# Computed values of maximum atomic spin moment and effective electron mass for crystals of three elements

Below are 8 crystals of three elements with their maximum atomic spin moment and effective electron mass. All values are calculated, with PBEsol+U in VASP. For the structures I relied on a prior relaxation with PBEsol.

```
crystal,structure,max. spin moment of an atom (μB),electron mass (mₑ)
TiMnO3,Imma,4.606,0.90
MnZnS2,Cm,4.419,0.25
CrAuO2,C2/m,2.934,0.79
CrAgO2,C2/m,2.919,0.83
LiCrO2,C2/m,2.900,1.76
LiVF3,R3c,2.753,0.60
MgCoO2,Pmn2_1,2.665,0.30
NiWO4,P2/c,1.790,1.17
```

There is no clear tendency linking the maximum atomic spin moment with the effective electron mass among these crystals. The effective electron mass of LiCrO2, 1.76 mₑ, is the largest in the table, and that of MnZnS2, 0.25 mₑ, is the smallest.